Using HISS as implemented in the unnamed plane-wave code, we computed the band gap and lattice parameter a of 6 crystals of space group C2 that contain sulfur. The table below summarizes these values. The mean atomic mass in the table is not a calculated result, but follows directly from the chemical formula.

| crystal | band gap (eV) | a (Å) | mean atomic mass (u) |
|---|---|---|---|
| Ga2CuAgTe2S2 | 1.9 | 8.249 | 78.77 |
| Ga2Cu2Se3S | 2.2 | 12.180 | 66.94 |
| Al2Au2SeS3 | 2.9 | 12.024 | 77.88 |
| Al2Cu2SeS3 | 3.5 | 11.846 | 44.53 |
| Al2Ag2SeS3 | 3.5 | 11.911 | 55.61 |
| Li2Al2SeS3 | 4.7 | 11.680 | 30.37 |

Of all the entries, Ga2Cu2Se3S reaches the largest lattice parameter a, 12.180 Å, whereas Ga2CuAgTe2S2 shows the smallest, 8.249 Å. Across these crystals, knowing the lattice parameter a says little about the band gap. In the series Al2Cu2SeS3 11.846 Å, Al2Ag2SeS3 11.911 Å, Al2Au2SeS3 12.024 Å, where one element is replaced by the next one down its group, the lattice parameter a rises at each step.